The table lists 7 films that contain chlorine with their ionisation energy, minimum direct gap and electron affinity. All values come from WC calculations run in GPAW. All structures had already been relaxed with PBEsol. The values here were calculated on those structures.

| crystal | crystal structure | film | ionisation energy (eV) | minimum direct gap (eV) | electron affinity (eV) |
|---|---|---|---|---|---|
| Ge4Cl(111) | – | 13 Å, H-capped, Cl at the surface | 5.519 | 0.21 | 5.307 |
| Cd2AsCl(11-20) | P3m1 | 8.9 Å | 5.182 | 0.70 | 4.487 |
| Li3AgPCl(11-20) | R3m | 7.1 Å | 4.409 | 1.85 | 2.631 |
| LiCuBrCl(11-20) | P3m1 | 5.8 Å | 4.750 | 2.49 | 2.326 |
| PbCl2(100) | Pnma | 11.3 Å | 5.544 | 2.91 | 2.701 |
| GaCl2(001) | Pnna | 14.2 Å | 6.814 | 3.66 | 3.157 |
| NaCl(110) | rock salt | 9.9 Å | 6.197 | 4.31 | 1.892 |

NaCl(110) has the largest minimum direct gap here, 4.31 eV. Ge4Cl(111) has the smallest, 0.21 eV. Now compare the minimum direct gap with the electron affinity. Crystals whose minimum direct gap is larger mostly have a smaller electron affinity. This is a tendency, not a strict rule. Compare GaCl2(001) with Li3AgPCl(11-20). The minimum direct gap is 3.66 eV for GaCl2(001) and 1.85 eV for Li3AgPCl(11-20). The electron affinity is 3.157 eV for GaCl2(001) and 2.631 eV for Li3AgPCl(11-20). So here the trend breaks, since the electron affinity of GaCl2(001) is larger.